**Density and volume per atom of crystals of space group P-6m2**

Calculated density and volume per atom for 15 crystals of space group P-6m2 (PET-OMAD-S, UPET 0.3.1). Mean atomic mass comes straight from the formula, not from the calculations.

| crystal | mean atomic mass (u) | density (g/cm³) | volume per atom (Å³) |
|---|---|---|---|
| Ta2NbP3 | 91.3 | 9.795 | 15.476 |
| Ti2BrN | 47.4 | 5.952 | 13.228 |
| PtRh3 | 126.0 | 15.069 | 13.879 |
| CaCu4Pt | 81.6 | 8.958 | 15.119 |
| La2SnS2N2 | 69.8 | 5.761 | 20.120 |
| NiIrRu2 | 113.3 | 14.560 | 12.917 |
| ZrMoP2 | 62.3 | 6.495 | 15.923 |
| V6SiGe | 50.8 | 6.524 | 12.930 |
| ZrNbN2 | 53.0 | 7.975 | 11.043 |
| HfNb2Mo3N6 | 61.3 | 9.947 | 10.241 |
| TaInS2 | 90.0 | 7.423 | 20.126 |
| Li2AsCl | 31.1 | 2.838 | 18.174 |
| W2MoN3 | 84.3 | 13.937 | 10.041 |
| TiTaWC | 106.2 | 12.725 | 13.854 |
| TiNb4AlC2 | 58.8 | 6.729 | 14.512 |

In crystals whose mean atomic mass is higher, the density is mostly higher. The trend fails for La2SnS2N2 and ZrNbN2. Although the mean atomic mass of La2SnS2N2 is higher (69.8 u, against 53.0 u), its density is lower, at 5.761 g/cm³ against 7.975 g/cm³.

Why La2SnS2N2 is less dense than ZrNbN2 despite its heavier atoms: each atom takes up more space (20.120 Å³ against 11.043 Å³). Since density is mass over volume per atom, that accounts for it. The highest density in the table is that of PtRh3 (15.069 g/cm³), the lowest that of Li2AsCl (2.838 g/cm³).